For this exercise, 9 crystals that contain tungsten were calculated with PBEsol in VASP 6.6.1, and the table gives their mean nearest-neighbour distance and density of states near the Fermi level. No calculation is needed for the mean atomic mass, which is determined by the formula alone.

| crystal | structure | mean nearest-neighbour distance (Å) | DOS within 0.2 eV of the Fermi level (states/eV per atom) | mean atomic mass (u) |
|---|---|---|---|---|
| AgW3 | Fm-3m | 2.75 | 1.186 | 165 |
| CrWSe6 | P4/mmm | 2.39 | 0.995 | 89 |
| W3Si | Pm-3n | 2.52 | 0.431 | 145 |
| Ni3WSi3Ge | Pm | 2.35 | 0.407 | 65 |
| TaW7 | P2/m | 2.73 | 0.402 | 183 |
| TaW2Mo | P2/m | 2.74 | 0.377 | 161 |
| TiNbWC2 | R3m | 2.12 | 0.375 | 70 |
| TaW6 | R-3 | 2.73 | 0.368 | 183 |
| Ta3WC2 | P3m1 | 2.16 | 0.299 | 125 |

Crystals with a higher mean atomic mass mostly have a larger mean nearest-neighbour distance as well. Not every pair follows this. Although TaW7 has a higher mean atomic mass than AgW3 (183 u against 165 u), its mean nearest-neighbour distance is smaller (2.73 Å against 2.75 Å). The mean nearest-neighbour distance ranges from 2.12 Å for TiNbWC2 up to 2.75 Å for AgW3.